Results for crystals of space group P3m1: densities of states near the Fermi level

This table gives calculated values of the densities of states near the Fermi level for 19 crystals of space group P3m1. The calculations used PBEsol and were carried out in GPAW 26.7.0. Of the quantities listed, the mean atomic mass alone is taken from the formula and not from the calculations.

| crystal | DOS within 0.2 eV of the Fermi level (states/eV per atom) | mean atomic mass (u) |
|---|---|---|
| Zr3Ta2 | 1.438 | 127 |
| TiAlIr | 1.009 | 89 |
| MgCu3O4 | 0.931 | 35 |
| Co5Ni2Pt3 | 0.929 | 100 |
| Cu3SnO4 | 0.875 | 47 |
| Cu2GeTe2S | 0.584 | 81 |
| InNi3CuAg | 0.539 | 77 |
| AuSnBi | 0.471 | 175 |
| Si3Pb3C2 | 0.381 | 91 |
| InNi2CuBi | 0.362 | 101 |
| HfTeO | 0.347 | 107 |
| ZrSi3Ge2C2 | 0.330 | 43 |
| SiSnPb | 0.281 | 118 |
| GePb3C2 | 0.218 | 120 |
| GaAuS2 | 0.194 | 83 |
| Zn2Hg2Sb2BrCl | 0.186 | 111 |
| Zn2AsI | 0.153 | 83 |
| CaZn2BiAs | 0.075 | 91 |
| AlGa3Sb2As2 | 0.029 | 79 |

The density of states near the Fermi level does not follow the mean atomic mass in any recognizable way across the crystals listed. The 3 crystals that contain arsenic have a mean density of states near the Fermi level of 0.086 states/eV per atom, while the remaining crystals have a mean of 0.567 states/eV per atom.